### Maximum gap near the Fermi level, distance to the site's neighbours and change in volume per atom for a set of point defects in crystals that contain silicon

For 14 point defects in crystals that contain silicon I computed maximum gap near the Fermi level, distance to the site's neighbours and change in volume per atom at the PBE level in VASP 6.6.1. The table gives the values.

```
crystal     crystal structure                      defect  max. gap near the Fermi level (eV)  mean distance to neighbours (Å)  change in volume (%)
Si3GeO8                    C2                     12.5% N                               3.189                            1.781                  2.41
Si4GeSnN8                  Pm   C-doped, cell of 28 atoms                               1.346                            1.845                  1.68
Si3N4                    P31c   V-doped, cell of 28 atoms                               1.488                            1.873                  1.85
Si2C3                   I-4m2                     3.33% B                               1.094                            1.909                  0.81
Si3SnO8                  Immm  Ga-doped, cell of 48 atoms                               3.118                            1.977                  1.98
TiSiO4                   Cmmm  Ta-doped, cell of 24 atoms                               1.154                            1.988                  1.76
TiSi2O6                  C222  In-doped, cell of 36 atoms                               3.821                            2.030                  2.14
YNbSi2O8                  I-4  In-doped, cell of 24 atoms                               2.310                            2.105                  8.44
MgSiO3                   C2/m  Ga-doped, cell of 30 atoms                               2.578                            2.254                  2.91
SiS2                    I-42d                      25% As                               1.279                            2.385                  2.34
Si                    diamond                    1.85% Al                               0.519                            2.428                  0.57
Be2SiGeAs4                I-4  Ga-doped, cell of 40 atoms                               0.566                            2.459                  0.36
Si7Ge3                     C2  Sn-doped, cell of 30 atoms                               0.609                            2.569                  1.63
Si5Ge2Sn                  R3m  Sb-doped, cell of 32 atoms                               0.201                            2.603                 -0.13
```

The largest change in volume per atom in the table belongs to In-doped YNbSi2O8 (8.44 %), the smallest to Sb-doped Si5Ge2Sn (-0.13 %). The maximum gap near the Fermi level and the change in volume per atom tend to rise together: a larger maximum gap near the Fermi level usually comes with a larger change in volume per atom. In-doped TiSi2O6 and In-doped YNbSi2O8 are an exception. In-doped TiSi2O6 has the larger maximum gap near the Fermi level (3.821 eV against 2.310 eV). Yet its change in volume per atom is smaller, at 2.14 % against 8.44 %. Comparing V-doped Si3N4 with SiS2 with 25% As gives another exception. V-doped Si3N4 has the larger maximum gap near the Fermi level, 1.488 eV compared with 1.279 eV. Its change in volume per atom, however, is smaller, with 1.85 % for V-doped Si3N4 and 2.34 % for SiS2 with 25% As. I separated the 6 crystals that contain oxygen from the rest. Their mean change in volume per atom is 3.27 %, that of the rest 1.14 %.